**Values of Debye temperature and Poisson's ratio in a set of crystals of four elements**

We calculated the Debye temperature and Poisson's ratio of 11 crystals of four elements with PBEsol, using GPAW, and list them in the following table. The calculations say nothing about whether every one of these crystals can be made. Some are purely hypothetical.

```
crystal      structure  elastic Debye temperature (K)  Poisson's ratio
Cd3HgSe2S2        Pmm2                            185            0.371
Cd6TeSe3S2        P3m1                            184            0.369
Cd5HgTe3Se3         Cm                            162            0.360
Zn3CdSe2S2        Cmm2                            273            0.325
TiSiN2O             Cc                            542            0.314
AlInSbAs          P3m1                            250            0.294
TiCr2WC2          P4mm                            643            0.256
Sr2ZrHfO6       P4/mmm                            541            0.254
TiAlMo2C2     P6_3/mmc                            658            0.251
TaNbV2C4        P4/mmm                            758            0.225
Ca4SbAsO          I4mm                            363            0.221
```

Crystals with a higher Debye temperature tend to have a lower Poisson's ratio. Compared with Ca4SbAsO, TiCr2WC2 has a higher Debye temperature (643 K versus 363 K) and yet a higher Poisson's ratio (0.256 versus 0.221). The comparison of Cd3HgSe2S2 with Cd5HgTe3Se3 also runs against the tendency. Cd3HgSe2S2 has a higher Debye temperature, 185 K compared with 162 K, while its Poisson's ratio, 0.371, is higher than that of Cd5HgTe3Se3, 0.360. The 3 crystals that contain carbon have a mean Debye temperature of 686 K, the others one of 312 K.